Table of elastic constant C13, elastic constant C44 and density for crystals of space group P4/mmm

Listed below are the calculated elastic constant C13, elastic constant C44 and density of 10 crystals of space group P4/mmm. The calculations were done with PET-OMat-S in UPET.

```json
[
  {"crystal": "NbMoN2", "C13 (GPa)": 167.2, "C44 (GPa)": 40.98, "density (g/cm³)": 8.5},
  {"crystal": "TaNbN2", "C13 (GPa)": 134.9, "C44 (GPa)": 17.21, "density (g/cm³)": 11.5},
  {"crystal": "Fe6PtGe", "C13 (GPa)": 128.9, "C44 (GPa)": 91.03, "density (g/cm³)": 10.0},
  {"crystal": "Zn2AlCu3", "C13 (GPa)": 110.5, "C44 (GPa)": 86.78, "density (g/cm³)": 7.4},
  {"crystal": "Mn2AlAu", "C13 (GPa)": 89.3, "C44 (GPa)": 66.14, "density (g/cm³)": 9.2},
  {"crystal": "Ca2TaVO6", "C13 (GPa)": 85.4, "C44 (GPa)": 66.70, "density (g/cm³)": 5.4},
  {"crystal": "Al9Ni2Pt", "C13 (GPa)": 81.0, "C44 (GPa)": 21.75, "density (g/cm³)": 5.4},
  {"crystal": "Mn2ZnAg", "C13 (GPa)": 75.4, "C44 (GPa)": 64.78, "density (g/cm³)": 7.8},
  {"crystal": "Sr2MnSnO6", "C13 (GPa)": 69.7, "C44 (GPa)": 83.66, "density (g/cm³)": 5.7},
  {"crystal": "MgCuPCl", "C13 (GPa)": 43.2, "C44 (GPa)": 40.12, "density (g/cm³)": 3.6}
]
```

The elastic constant C13 ranges from 43.2 GPa for MgCuPCl to 167.2 GPa for NbMoN2. Looking down the table, one sees that the density mostly follows the elastic constant C13: crystals with a higher elastic constant C13 usually have a higher density. A comparison of NbMoN2 with Fe6PtGe runs against this tendency: NbMoN2 has a higher elastic constant C13 (167.2 GPa against 128.9 GPa), and yet its density, 8.5 g/cm³, is lower than the 10.0 g/cm³ of Fe6PtGe. Ca2TaVO6 and Mn2ZnAg are likewise an exception, since Ca2TaVO6 has the higher elastic constant C13, 85.4 GPa compared with 75.4 GPa, but a density that is lower: 5.4 g/cm³ compared with 7.8 g/cm³. These calculations say nothing about whether each crystal can be made. Some of them exist only on paper so far.